A look at change in volume per atom, substitution energy and distance to the site's neighbours in bismuth-doped crystals

Here are 6 bismuth-doped crystals, each with its change in volume per atom, substitution energy and distance to the site's neighbours. The numbers come from calculations with LDA, run in CP2K.

| crystal | crystal structure | defect | change in volume (%) | substitution energy (eV) | mean distance to neighbours (Å) |
|---|---|---|---|---|---|
| SiGe | zinc blende | Bi-doped, cell of 32 atoms | 2.2 | 1.35 | 2.664 |
| MgSnAsP | I2_12_12_1 | Bi-doped, cell of 32 atoms | 1.3 | 1.34 | 2.721 |
| MgPb2 | P-6m2 | Bi-doped, cell of 24 atoms | 0.5 | 0.11 | 3.318 |
| TiSnSe4 | P2/m | Bi-doped, cell of 24 atoms | 1.4 | 0.40 | 2.837 |
| Si7Ge | P3m1 | Bi-doped, cell of 32 atoms | 1.9 | 1.59 | 2.593 |
| MoSnS4 | P-6m2 | Bi-doped, cell of 24 atoms | 1.6 | 1.52 | 2.652 |

The substitution energy is highest for Bi-doped Si7Ge (1.59 eV) and lowest for Bi-doped MgPb2 (0.11 eV). Sorting the crystals by substitution energy gives exactly the reverse of their order by distance to the site's neighbours. There is no exception.